Table: volume per atom and density of crystals of space group P3_121

The table below lists 10 crystals of space group P3_121 with their volume per atom and density. All values were calculated with r2SCAN in VASP.

| crystal | volume per atom (Å³) | density (g/cm³) |
|---|---|---|
| Y | 33.3 | 4.43 |
| Be | 7.8 | 1.91 |
| Sn | 28.5 | 6.92 |
| Br | 36.0 | 3.69 |
| Ba | 60.8 | 3.75 |
| HgTe | 32.6 | 8.35 |
| Bi | 34.4 | 10.09 |
| Cu | 11.5 | 9.16 |
| In | 27.4 | 6.97 |
| Ga | 18.7 | 6.21 |

For these crystals, the volume per atom and the density appear to be unrelated. To get the density, divide the mean atomic mass (in u) by the volume per atom (in Å³) and multiply by 1.6605. The result is in g/cm³.